The table lists 11 point defects in crystals that contain silicon with their maximum gap near the Fermi level and distance to the site's neighbours. We calculate all values with r2SCAN in VASP 6.6.1.

```
crystal    crystal structure                      defect  max. gap near the Fermi level (eV)  mean distance to neighbours (Å)
SiC              zinc blende                     12.5% V                               1.501                            1.955
SiGe5N8                   Pm                     6.25% O                               2.276                            1.891
Si3N4                  Fd-3m                    16.7% Sb                               2.534                            2.004
Si13Ge                   R3m                     2.56% P                               0.500                            2.342
CdSiP2                 I-42d  Sn-doped, cell of 32 atoms                               0.527                            2.686
Si4Ge                     Cm  Al-doped, cell of 30 atoms                               0.767                            2.437
Si                  P6_3/mmc   P-doped, cell of 36 atoms                               0.457                            2.340
SiO2                   I-42d                      25% Li                               4.079                            1.911
Si5SnC6                 P3m1                     16.7% N                               0.887                            1.913
YNbSi2O8               I-4m2                      25% Ga                               2.714                            1.812
Si3Ge5Sn2                 C2                       10% C                               0.312                            2.121
```

The distance to the site's neighbours and the maximum gap near the Fermi level tend to move in opposite directions. A larger distance to the site's neighbours usually goes with a smaller maximum gap near the Fermi level. Si3Ge5Sn2 with 10% C has a distance to the site's neighbours of 2.121 Å and a maximum gap near the Fermi level of 0.312 eV. Sn-doped CdSiP2 has a larger distance to the site's neighbours, 2.686 Å. Its maximum gap near the Fermi level, 0.527 eV, is nonetheless larger. This pair goes against the trend. At the top of the distance to the site's neighbours scale stands Sn-doped CdSiP2, with 2.686 Å. At the bottom stands YNbSi2O8 with 25% Ga, with 1.812 Å. SiGe5N8 with 6.25% O and SiO2 with 25% Li match closely in distance to the site's neighbours, at 1.891 Å and 1.911 Å. In maximum gap near the Fermi level they differ clearly, with 2.276 eV and 4.079 eV.